## Results for crystals of space group F-43m that contain oxygen: lattice parameter a and formation energy

We calculated the lattice parameter a and formation energy of 10 crystals of space group F-43m that contain oxygen with MACE-MPA-0, using MACE 0.3.16. The results are collected in the table. Mind that the mean atomic mass is not calculated here. It is fixed by the chemical formula.

```
crystal     mean atomic mass (u)  a (Å)  formation energy (eV/atom)
CaEuHfTiO6                  51.4  8.034                      -3.345
KLaHfTiO6                   50.0  8.043                      -3.252
SrCaTiNbO6                  36.4  7.985                      -3.068
BaNaCeSbO6                  51.8  8.478                      -2.566
BaNaCeBiO6                  60.5  8.684                      -2.299
BaLaAgTeO6                  60.8  8.444                      -1.938
SrTiNbSnO6                  44.3  8.064                      -2.629
BaCaZrHfO6                  54.3  8.363                      -3.378
NaNbSnBiO6                  54.0  8.470                      -1.735
ZnSO4                       26.9  7.903                      -1.540
```

The largest lattice parameter a in the table belongs to BaNaCeBiO6, at 8.684 Å. The smallest belongs to ZnSO4, at 7.903 Å. Crystals with a higher mean atomic mass mostly have a larger lattice parameter a as well. One exception is CaEuHfTiO6. Its mean atomic mass is higher than that of SrTiNbSnO6 (51.4 u against 44.3 u), and still its lattice parameter a, at 8.034 Å, is smaller than that of SrTiNbSnO6, at 8.064 Å. The 3 crystals that contain sodium have a mean lattice parameter a of 8.544 Å. For the others, the mean is 8.119 Å.